Log entry: surface energy and mean nearest-neighbour distance of films that contain copper

The table holds 12 films that contain copper with their surface energy and mean nearest-neighbour distance, all calculated with PET-OMat-S using UPET.

| crystal | crystal structure | film | surface energy (J/m²) | mean nearest-neighbour distance (Å) |
|---|---|---|---|---|
| CuS(0001) | P6_3/mmc | 13.7 Å | 0.592 | 2.2100 |
| CuAgAs2S2(100) | Pmn2_1 | 7.6 Å | 0.330 | 2.2970 |
| CoCuSi2(010) | Pmc2_1 | 11.3 Å | 1.457 | 2.3157 |
| CoCu2(100) | I4/mmm | 3.7 Å | 1.922 | 2.3947 |
| GaCuTe2(11-20) | R-3m | 4.0 Å | 0.067 | 2.4663 |
| YCu2Ge2(100) | I4/mmm | 8.0 Å | 1.313 | 2.5268 |
| YCuAs2(100) | P4/nmm | 7.7 Å | 0.999 | 2.5606 |
| Cu3SbTe4(100) | I-42m | 6.0 Å | 0.402 | 2.6211 |
| CuAuSb2(10-10) | P-3m1 | 7.4 Å | 0.311 | 2.6589 |
| CuSn4(110) | Ccce | 5.7 Å | 0.345 | 2.6897 |
| SrCu2Sb2(100) | P4/nmm | 11.5 Å | 0.517 | 2.7443 |
| CuAu3(111) | Cu3Au type | 6.9 Å | 0.803 | 2.7951 |

The surface energy runs from 0.067 J/m² for GaCuTe2(11-20) up to 1.922 J/m² for CoCu2(100). Sorting by the mean nearest-neighbour distance does not bring the surface energy into any recognisable order. Similar mean nearest-neighbour distance, different surface energy: CuAgAs2S2(100) has 2.2970 Å and 0.330 J/m², CoCuSi2(010) has 2.3157 Å and 1.457 J/m².